Crystals of the ReO3 type and their calculated lattice parameter a, Fermi velocity and density

The table summarizes the lattice parameter a, Fermi velocity and density computed for 6 crystals of the ReO3 type, using the r2SCAN method as implemented in the unnamed code.

| crystal | a (Å) | mean Fermi velocity (×10⁵ m/s) | density (g/cm³) |
|---|---|---|---|
| Na3N | 4.71 | 1.2 | 1.32 |
| MoS3 | 4.66 | 5.5 | 3.15 |
| MoSe3 | 4.92 | 5.7 | 4.64 |
| OsO3 | 3.73 | 7.4 | 7.63 |
| TcO3 | 3.73 | 7.7 | 4.66 |
| ReO3 | 3.75 | 8.9 | 7.40 |

A broad inverse correlation between density and lattice parameter a is observed, with a higher density mostly going together with a smaller lattice parameter a. An exception is provided by MoSe3 and Na3N: MoSe3 has the higher density (4.64 g/cm³ against 1.32 g/cm³), yet its lattice parameter a is larger (4.92 Å against 4.71 Å).